## Crystals of four elements: Poisson's ratio, mean nearest-neighbour distance and minimum direct gap

This table contains 7 crystals of four elements with their Poisson's ratio, mean nearest-neighbour distance and minimum direct gap, calculated with r2SCAN in VASP.

```
crystal             Poisson's ratio  mean nearest-neighbour distance (Å)  minimum direct gap (eV)
Cs2AgBiBr6 (Fm-3m)           0.3290                                3.057                     2.69
Cd4TeSe2S (P-42m)            0.3658                                2.630                     0.95
Mg2HgSeS2 (P3m1)             0.3571                                2.501                     1.10
AlGaSbP (P3m1)               0.2473                                2.445                     0.67
Mg3Be2Se4S (I-4m2)           0.3181                                2.389                     3.40
Y2ScAlN4 (P2/m)              0.2465                                2.261                     0.68
LaSc2AlN4 (P2/m)             0.2661                                2.196                     0.69
```

A larger mean nearest-neighbour distance mostly goes with a higher Poisson's ratio. Cs2AgBiBr6 and Cd4TeSe2S do not follow this tendency. The mean nearest-neighbour distance of Cs2AgBiBr6 is larger (3.057 Å vs. 2.630 Å), yet its Poisson's ratio is lower than that of Cd4TeSe2S (0.3290 vs. 0.3658).

The 3 crystals that contain aluminium have a mean Poisson's ratio of 0.2533. For the others, the mean is 0.3425. Poisson's ratio ranges from 0.2465 for Y2ScAlN4 to 0.3658 for Cd4TeSe2S.